Calculations with PBE in VASP gave the band gap, mean nearest-neighbour distance and density listed here for 8 crystals of space group P-43m.

| crystal | band gap (eV) | mean nearest-neighbour distance (Å) | density (g/cm³) |
|---|---|---|---|
| Zn4TeSe3 | 0.9 | 2.5203 | 5.2 |
| Zn3BeS4 | 2.7 | 2.2248 | 3.7 |
| Mg4TiN4 | 2.3 | 2.0844 | 2.9 |
| Fe4As | 0.0 | 2.2383 | 6.5 |
| Zn4Se3S | 1.3 | 2.4203 | 4.8 |
| Hf4Si3GeO16 | 4.6 | 1.7060 | 3.3 |
| GaCuSi | 0.0 | 2.4749 | 5.5 |
| NaLi3TiSe4 | 2.2 | 2.5262 | 2.8 |

A higher density is, as a rule, accompanied by a smaller band gap. Zn3BeS4 and NaLi3TiSe4 go against this tendency. The density of Zn3BeS4 is higher (3.7 g/cm³ against 2.8 g/cm³), yet its band gap is larger: 2.7 eV against 2.2 eV. Calculated with PBE, band gaps are usually smaller than the measured ones.